**Calculated density, lattice parameter a and formation energy for crystals of space group P2 that contain oxygen**

For 13 crystals of space group P2 that contain oxygen, the density, lattice parameter a and formation energy were calculated with MACE-MPA-0+D3(BJ) using MACE 0.3.16, and the results are collected in the table below. The column for mean atomic mass follows from each formula alone and is independent of the calculations. These results do not establish that all the crystals listed can be made, and some of them exist only on paper.

```
crystal    density (g/cm³)   a (Å)  formation energy (eV/atom)  mean atomic mass (u)
Lu2TaNbO8              8.8  5.0504                      −3.436                    63
HfSiO4                 4.9  5.8446                      −3.209                    45
HfTiSi2O8              5.4  5.1954                      −3.096                    34
TaNbAl2O8              6.2  4.5685                      −3.044                    38
TiSiO4                 2.3  5.4618                      −3.013                    23
HfSi2SnO8              6.0  5.3132                      −2.708                    40
HfSiSnO6               3.9  5.5322                      −2.589                    47
TaNbIn2O8              7.1  4.8891                      −2.475                    53
SiGeO4                 3.4  5.5452                      −2.405                    27
SnSiO4                 4.2  5.7423                      −2.265                    35
SiGeCO6                3.1  4.8571                      −1.839                    23
Hg4TeSO8               6.9  6.3501                      −0.920                    78
InCu3O2                6.4  4.6559                      −0.453                    56
```

In terms of formation energy, InCu3O2 (−0.453 eV/atom) and Lu2TaNbO8 (−3.436 eV/atom) mark the two ends of the range. The density and the formation energy do not appear to be related in any consistent way here.